# Band gap, effective electron mass and formation energy across a set of crystals of space group Pm

Calculated with PBE in GPAW, the band gap, effective electron mass and formation energy of 10 crystals of space group Pm are collected in the table below. The mean atomic mass is not a calculated result but follows from the formula.

| crystal | band gap (eV) | electron mass (mₑ) | mean atomic mass (u) | formation energy (eV/atom) |
|---|---|---|---|---|
| Cs2K2Ag2BiSb | 0.929 | 0.21 | 111.3 | -0.36 |
| ZnCd5Se5S | 0.511 | 0.06 | 87.9 | -0.63 |
| Zn8Te5Se2S | 0.564 | 0.09 | 84.4 | -0.54 |
| KCuTe2H2 | 0.940 | 0.28 | 60.0 | -0.17 |
| GeSn2N4 | 0.333 | 0.13 | 52.3 | 0.27 |
| Mg4TeSe2S | 1.852 | 0.21 | 51.9 | -1.18 |
| Cs2AsPH4O8 | 4.125 | 0.63 | 31.5 | -1.56 |
| Mg6Zn3CdO10 | 2.338 | 0.28 | 30.7 | -2.07 |
| Mg6AlB3S12 | 2.068 | 1.22 | 26.8 | -1.02 |
| KNaH2S2 | 2.879 | 0.39 | 21.4 | -0.71 |

Of all entries, Mg6AlB3S12 shows the largest effective electron mass and ZnCd5Se5S the smallest, with 1.22 mₑ and 0.06 mₑ respectively. In general, a larger effective electron mass goes with a larger band gap in this table. An exception is Mg6AlB3S12 against KNaH2S2: Mg6AlB3S12 has the larger effective electron mass of the two (1.22 mₑ against 0.39 mₑ), yet its band gap of 2.068 eV is smaller than that of KNaH2S2 (2.879 eV). Of the entries, 3 contain selenium, and their mean effective electron mass is 0.12 mₑ, compared with 0.45 mₑ for the remaining crystals.